For 15 crystals that contain niobium, the table shows densities of states near the Fermi level. These are results of TPSS calculations run in Quantum ESPRESSO. Geometries come from an earlier relaxation with r2SCAN. The column of mean atomic mass needs no calculation, only the formula.

| crystal | DOS within 0.2 eV of the Fermi level (states/eV per atom) | mean atomic mass (u) |
|---|---|---|
| Nb4MoCN4 (P3m1) | 0.235 | 54 |
| SrNbO3 (cubic perovskite) | 0.240 | 46 |
| BaNbO3 (cubic perovskite) | 0.249 | 56 |
| NbN (wurtzite) | 0.275 | 53 |
| Ta2Nb4C3 (Cm) | 0.293 | 86 |
| Ta2NbMoP4 (P3m1) | 0.310 | 84 |
| TaNb3C4 (Pmmm) | 0.342 | 63 |
| NbCr2MoN2 (P4mm) | 0.394 | 53 |
| NbN (rock salt) | 0.432 | 53 |
| LaNbO3 (cubic perovskite) | 0.473 | 56 |
| NbMo (CsCl type) | 0.577 | 94 |
| NbMo (P2/m) | 0.630 | 94 |
| NbMo (Cmmm) | 0.631 | 94 |
| TiTaNb2Cu4 (P4mm) | 0.769 | 84 |
| NbMo (R-3m) | 0.904 | 94 |

The lowest density of states near the Fermi level is that of Nb4MoCN4, 0.235 states/eV per atom. The highest is that of NbMo (R-3m), 0.904 states/eV per atom. A higher density of states near the Fermi level tends to go with a higher mean atomic mass, though not in every case.

Not every pair follows the tendency. LaNbO3 has a higher density of states near the Fermi level than Ta2Nb4C3 (0.473 states/eV per atom and 0.293 states/eV per atom), but its mean atomic mass is lower (56 u and 86 u). Taking the 3 crystals that contain carbon, the density of states near the Fermi level averages 0.290 states/eV per atom, against 0.490 states/eV per atom for the remainder.